In this exercise we work with 7 crystals of three elements, whose minimum direct gaps were computed at the r2SCAN level in VASP 6.6.1. All geometries come from an earlier relaxation with PBEsol. Mean atomic masses need no calculation of this kind, since they follow from the formula.

<table>
<tr><th>crystal</th><th>minimum direct gap (eV)</th><th>mean atomic mass (u)</th></tr>
<tr><td>CaCrO4 (I4_1/amd)</td><td>2.451</td><td>26</td></tr>
<tr><td>Mg3ZnS4 (P-6m2)</td><td>2.219</td><td>33</td></tr>
<tr><td>YNbO4 (P2_1)</td><td>3.317</td><td>41</td></tr>
<tr><td>Y5AlN6 (P31m)</td><td>2.017</td><td>46</td></tr>
<tr><td>HfMoO5 (I4mm)</td><td>1.310</td><td>51</td></tr>
<tr><td>Si4Ge5Sn (I-4m2)</td><td>0.422</td><td>59</td></tr>
<tr><td>Zn5Se4S (R3m)</td><td>1.973</td><td>67</td></tr>
</table>

As a rule, though not without exceptions, a higher mean atomic mass goes with a smaller minimum direct gap in this table. Against the tendency, YNbO4 combines a higher mean atomic mass than CaCrO4 (41 u against 26 u) with a minimum direct gap that is larger (3.317 eV against 2.451 eV). At the top of the range stands YNbO4, with a minimum direct gap of 3.317 eV. At the bottom stands Si4Ge5Sn, with 0.422 eV.